## Young's modulus and elastic constant C11 across crystals that contain sulfur

Using SIESTA 5.4.2 with RPBE, we computed the Young's modulus and elastic constant C11 of 13 crystals that contain sulfur. The table summarizes the results.

| crystal | structure | Young's modulus (GPa) | C11 (GPa) |
|---|---|---|---|
| CdPb2S3 | P-3m1 | 61.26 | 81 |
| MgZnSeS | R3m | 53.91 | 90 |
| Mg2TeS | R3m | 39.89 | 61 |
| Hg4TeS3 | P-4m2 | 44.37 | 85 |
| Cd2TeS | R3m | 36.52 | 57 |
| Cd2SeS | P-4m2 | 43.88 | 78 |
| TiCdSO2 | P4/mmm | 150.35 | 337 |
| WS3 | ReO3 type | 109.60 | 207 |
| Hf2SN2 | P6_3/mmc | 182.38 | 274 |
| Mg2SeS | P-4m2 | 51.72 | 80 |
| Zn2SeS | P-4m2 | 63.89 | 101 |
| ZnHgSeS | R3m | 52.06 | 89 |
| ZnCdSeS | R3m | 47.95 | 82 |

The highest elastic constant C11 in the table belongs to TiCdSO2 (337 GPa), the lowest to Cd2TeS (57 GPa). Looking across the table, Young's modulus and elastic constant C11 mostly move together, a higher Young's modulus usually meaning a higher elastic constant C11. CdPb2S3 runs against this trend: its Young's modulus is higher than that of Hg4TeS3 (61.26 GPa against 44.37 GPa), yet its elastic constant C11, at 81 GPa, is lower than the 85 GPa of Hg4TeS3.